Below are 10 crystals of space group C2/m. For each one the table gives the longitudinal speed of sound, shear modulus, Poisson's ratio and minimum optical phonon frequency, as calculated with MACE-MPA-0 in MACE.

```
crystal	longitudinal speed of sound (km/s)	shear modulus (GPa)	Poisson's ratio	min. optical phonon at Γ (cm⁻¹)
YAl4N5	8.232	100.96	0.2363	130
SiGeSn2O8	7.705	115.20	0.2644	125
ZrMo2N3	6.738	70.93	0.3791	-102
Zr4Nb2N3	6.628	85.72	0.3142	121
AlGa2Cu3O6	6.259	59.76	0.3156	85
Na2CrInO4	6.141	62.51	0.2377	146
ZrW5N6	5.761	89.80	0.3779	-322
Ta2Mo3	5.700	97.45	0.3490	129
ZrWSn2S8	3.905	23.75	0.2415	23
ThBaTe4	2.770	12.08	0.3480	34
```

Crystals with a higher minimum optical phonon frequency tend to have a lower Poisson's ratio, though there are exceptions. Exceptions exist. Take Ta2Mo3: its minimum optical phonon frequency, 129 cm⁻¹, is higher than that of ZrWSn2S8, 23 cm⁻¹. Yet its Poisson's ratio, 0.3490, is higher than that of ZrWSn2S8, 0.2415. Negative values in the phonon frequency table are imaginary frequencies. Where they appear, the structure is not stable as given. Calculations of this kind say nothing about whether all these crystals can be made. Some of them exist only as predictions.